### Minimum direct gaps of crystals of four elements

For 6 crystals of four elements, minimum direct gaps were calculated with PBEsol, using GPAW 26.7.0. The table gives the results. The crystal structures were relaxed beforehand with PBE. No calculation went into the mean atomic mass. It is taken from the formula.

| crystal | minimum direct gap (eV) | mean atomic mass (u) |
|---|---|---|
| SiGeSnO6 (P2) | 2.724 | 35.05 |
| La2YAlO6 (P4/mmm) | 1.802 | 48.97 |
| BaTi2PbO6 (Amm2) | 2.757 | 53.63 |
| NbAlCd2S6 (R3) | 0.971 | 53.71 |
| Mg2Cd2HgSe5 (P3m1) | 0.252 | 86.89 |
| K2TiHgTe4 (I-42m) | 1.232 | 104.63 |

Of all entries, BaTi2PbO6 shows the largest minimum direct gap (2.757 eV) and Mg2Cd2HgSe5 the smallest (0.252 eV). The table shows a tendency: a higher mean atomic mass goes mostly with a smaller minimum direct gap. Against the trend, BaTi2PbO6 has a higher mean atomic mass than SiGeSnO6, 53.63 u against 35.05 u, and a minimum direct gap that is larger, 2.757 eV against 2.724 eV.